Crystals of three elements: Fermi velocity, maximum atomic spin moment and degree of spin polarisation near the Fermi level

For 8 crystals of three elements I ran PBEsol calculations in CP2K. The table gives the resulting Fermi velocity, maximum atomic spin moment and degree of spin polarisation near the Fermi level. The structures were relaxed beforehand with PBE. The mean atomic mass is not a calculated result. It follows from the formula.

| crystal | mean Fermi velocity (×10⁵ m/s) | mean atomic mass (u) | max. spin moment of an atom (μB) | degree of spin polarisation (%) |
|---|---|---|---|---|
| Co2PCl (P-4m2) | 1.46 | 46 | 1.0 | 75 |
| TaCrN2 (P-6m2) | 1.92 | 65 | 0.9 | 80 |
| FePbO2 (P4/mmm) | 3.09 | 74 | 3.1 | 74 |
| MnCrTe2 (R3m) | 3.70 | 91 | 4.9 | 97 |
| Al2CoRh (P4/mmm) | 3.87 | 54 | 0.4 | 32 |
| CrMoN2 (R-3m) | 3.97 | 44 | 2.8 | 40 |
| VWN2 (P4/mmm) | 4.39 | 66 | 1.1 | 20 |
| MnCuTe2 (R-3m) | 7.39 | 93 | 4.5 | 62 |

Of all entries, MnCrTe2 has the highest degree of spin polarisation near the Fermi level (97 %) and VWN2 the lowest (20 %). Where the Fermi velocity is higher, the degree of spin polarisation near the Fermi level is mostly lower. MnCrTe2 and Co2PCl go against this. MnCrTe2 has the higher Fermi velocity (3.70 ×10⁵ m/s against 1.46 ×10⁵ m/s), yet its degree of spin polarisation near the Fermi level is higher: 97 % against 75 %.